Densities of states near the Fermi level for a set of crystals of space group P-3m1

Below are the densities of states near the Fermi level of 10 crystals of space group P-3m1. They come from PBE calculations in GPAW. Before these calculations, all structures had been relaxed with PBEsol. Mean atomic masses are taken from the formula alone.

| crystal | mean atomic mass (u) | DOS within 0.2 eV of the Fermi level (states/eV per atom) |
|---|---|---|
| NiPd | 82.56 | 1.93 |
| Cs2NbF6 | 52.52 | 1.14 |
| TaMoN2 | 76.23 | 0.39 |
| NbPbC2 | 81.03 | 0.36 |
| Rh3Si2 | 72.98 | 0.24 |
| InAuSn2 | 137.30 | 0.35 |
| TiTa2CN2 | 74.97 | 0.40 |
| GaIn2Se3 | 89.38 | 0.39 |
| CuIr | 127.88 | 0.84 |
| TiNb2CN2 | 45.62 | 0.42 |

The density of states near the Fermi level ranges from 0.24 states/eV per atom for Rh3Si2 to 1.93 states/eV per atom for NiPd. The density of states near the Fermi level does not follow the mean atomic mass in any clear way here. NiPd and NbPbC2 have nearly the same mean atomic mass, 82.56 u and 81.03 u. Their densities of states near the Fermi level differ clearly: 1.93 states/eV per atom and 0.36 states/eV per atom.